**Calculated band gap and mean nearest-neighbour distance for crystals that contain lithium**

This table lists the band gap and mean nearest-neighbour distance of 10 crystals that contain lithium, as calculated with LDA in SIESTA. No calculation is involved in the mean atomic mass, which is taken from the formula.

| crystal | mean atomic mass (u) | band gap (eV) | mean nearest-neighbour distance (Å) |
|---|---|---|---|
| LiCoO2 (R-3m) | 24.47 | 0.8 | 1.93 |
| LiAsO2 (P3m1) | 28.46 | 1.6 | 1.94 |
| LiGeBS4 (I-4) | 31.23 | 2.3 | 2.04 |
| NaLiSe (half-Heusler) | 36.30 | 2.6 | 2.75 |
| LiZnAgS2 (I-4m2) | 48.86 | 0.5 | 2.48 |
| Li4NiPdAs4 (C2/m) | 49.26 | 0.0 | 2.50 |
| LiCuPbN2 (P-4m2) | 61.14 | 0.0 | 2.17 |
| LiAlCo4Se8 (F-43m) | 64.39 | 0.2 | 2.36 |
| LiSbTe2 (Pmma) | 95.97 | 0.0 | 2.96 |
| LiIr (WC type) | 99.58 | 0.0 | 2.62 |

The largest mean nearest-neighbour distance in the table belongs to LiSbTe2 (2.96 Å), the smallest to LiCoO2 (1.93 Å). In most cases, the crystals whose mean nearest-neighbour distance is larger also have a higher mean atomic mass.

NaLiSe and LiAlCo4Se8 go against this tendency. The mean nearest-neighbour distance of NaLiSe is larger (2.75 Å against 2.36 Å), but its mean atomic mass is lower (36.30 u against 64.39 u). The comparison of LiZnAgS2 with LiCuPbN2 gives one more exception. Here LiZnAgS2 shows the larger mean nearest-neighbour distance, 2.48 Å against 2.17 Å, whereas its mean atomic mass of 48.86 u is lower than the value of 61.14 u for LiCuPbN2.

Typically, LDA underestimates band gaps relative to measurement.